Using VASP 6.6.1 with HSEsol, the electron affinity, minimum direct gap and ionisation energy were calculated for 16 films with (11-20) faces, and the results are gathered in the table. All calculations start from structures that had already been relaxed with r2SCAN.

| crystal | crystal structure | film | electron affinity (eV) | minimum direct gap (eV) | ionisation energy (eV) |
|---|---|---|---|---|---|
| KHgAs(11-20) | P6_3/mmc | 9.0 Å | 2.93 | 1.41 | 4.33 |
| NaBeAs(11-20) | P6_3/mmc | 5.7 Å | 3.01 | 1.93 | 4.94 |
| Si2GeSn(11-20) | P3m1 | 8.2 Å, H-capped | 3.19 | 2.50 | 5.13 |
| GeSnTeSe(11-20) | R3m | 4.2 Å | 3.79 | 1.82 | 5.18 |
| Pb2TeS(11-20) | R-3m | 4.4 Å | 3.18 | 2.24 | 5.26 |
| ScAl2InN4(11-20) | P3m1 | 5.0 Å | 3.28 | 2.03 | 5.26 |
| InAs(11-20) | wurtzite | 10.7 Å | 4.08 | 1.39 | 5.47 |
| Si2Ge(11-20) | P3m1 | 3.9 Å, H-capped | 2.66 | 2.83 | 5.49 |
| MgCdSe2(11-20) | R-3m | 7.9 Å | 4.30 | 1.36 | 5.66 |
| ZnHgTeSe(11-20) | R3m | 8.6 Å | 4.24 | 1.68 | 5.92 |
| AlBN2(11-20) | P3m1 | 5.7 Å | 2.36 | 3.58 | 5.94 |
| Al3As2P(11-20) | P3m1 | 9.9 Å | 4.43 | 1.73 | 5.96 |
| InN(11-20) | wurtzite | 7.1 Å | 4.72 | 1.34 | 5.96 |
| Cd2HgTeS2(11-20) | P3m1 | 8.6 Å | 4.21 | 1.93 | 6.14 |
| ZnSiN2(11-20) | P3m1 | 6.1 Å | 3.62 | 2.56 | 6.18 |
| RbSbF6(11-20) | R-3 | 3.9 Å | 3.31 | 8.00 | 11.29 |

- The minimum direct gap spans from 1.34 eV for InN(11-20) up to 8.00 eV for RbSbF6(11-20).
- In this set the minimum direct gap and the electron affinity pull in opposite directions: where the minimum direct gap is larger, the electron affinity is mostly smaller.
- Still, there are departures from the trend, such as ZnSiN2(11-20) and KHgAs(11-20). Here ZnSiN2(11-20) has the larger minimum direct gap, at 2.56 eV against 1.41 eV, while its electron affinity is larger, at 3.62 eV against 2.93 eV.